Below are 14 elemental crystals with their elastic constant C11 and volume per atom. All values were calculated with WC in SIESTA 5.4.2.

```
crystal	C11 (GPa)	volume per atom (Å³)
Na (I4/mmm)	12	36.36
Sn (diamond)	63	35.47
Pb (fcc)	50	30.83
In (bcc)	42	26.32
In (I4/mmm)	43	26.23
In (fcc)	41	26.02
Cd (fcc)	92	20.72
Si (P6_3/mmc)	181	20.37
Ta (bcc)	291	17.70
Ag (bcc)	116	17.01
Pd (P6_3/mmc)	275	14.65
Rh (fcc)	459	13.65
C (P6_3/mmc)	1166	5.77
C (diamond)	1037	5.74
```

C (P6_3/mmc) has the highest elastic constant C11 in the table, at 1166 GPa, and Na the lowest, at 12 GPa. There is a general tendency for the volume per atom to be smaller where the elastic constant C11 is higher. Sn has a higher elastic constant C11 than In (fcc) (63 GPa against 41 GPa), but its volume per atom, 35.47 Å³, is larger than that of In (fcc), 26.02 Å³.